# Calculated density of states near the Fermi level and Fermi velocity: crystals of space group P-6m2

The table lists density of states near the Fermi level and Fermi velocity for 20 crystals of space group P-6m2, calculated with PBE in FLEUR. All crystal structures come from a prior relaxation with PBEsol. Mean atomic mass: from the formula, not from the calculations.

| crystal | mean atomic mass (u) | DOS within 0.2 eV of the Fermi level (states/eV per atom) | mean Fermi velocity (×10⁵ m/s) |
|---|---|---|---|
| AlWC2 | 58.7 | 0.235 | 7.95 |
| In2CuAg | 100.3 | 0.339 | 9.86 |
| SrAlSi | 47.6 | 0.409 | 5.78 |
| TaWN2 | 98.2 | 0.413 | 5.48 |
| SrCdSi | 76.0 | 0.415 | 4.27 |
| Re3N | 143.2 | 0.441 | 6.03 |
| TiAl2Cu | 41.3 | 0.449 | 3.96 |
| MgCuO2 | 30.0 | 0.452 | 2.94 |
| Mo2AlC | 57.7 | 0.582 | 3.59 |
| HfAlC2 | 57.4 | 0.615 | 4.11 |
| HfNbC2 | 73.9 | 0.677 | 3.07 |
| VRuN2 | 45.0 | 0.717 | 3.25 |
| BaInPt | 149.1 | 0.747 | 4.39 |
| BaHgBi | 182.3 | 0.903 | 3.58 |
| NbRuN2 | 55.5 | 0.920 | 2.53 |
| Co3Pd | 70.8 | 0.973 | 3.01 |
| FeCo2Ni | 58.1 | 1.108 | 2.58 |
| HfTa3 | 180.3 | 1.330 | 3.66 |
| HfNb3 | 114.3 | 1.343 | 3.78 |
| Ti2V | 48.9 | 1.408 | 2.15 |

- The density of states near the Fermi level of Ti2V, 1.408 states/eV per atom, is the highest in the table. That of AlWC2, 0.235 states/eV per atom, is the lowest.
- Crystals with a higher Fermi velocity mostly have a lower density of states near the Fermi level.
- Compare HfNb3 and MgCuO2: Fermi velocity 3.78 ×10⁵ m/s against 2.94 ×10⁵ m/s, density of states near the Fermi level 1.343 states/eV per atom against 0.452 states/eV per atom. Here the higher Fermi velocity comes with a density of states near the Fermi level that is higher.
- For Mo2AlC and HfTa3, Fermi velocity is almost the same (3.59 ×10⁵ m/s, 3.66 ×10⁵ m/s), while density of states near the Fermi level is clearly not (0.582 states/eV per atom, 1.330 states/eV per atom).
- Crystals that contain copper (3 of them) average 0.413 states/eV per atom in density of states near the Fermi level. The remaining crystals average 0.779 states/eV per atom.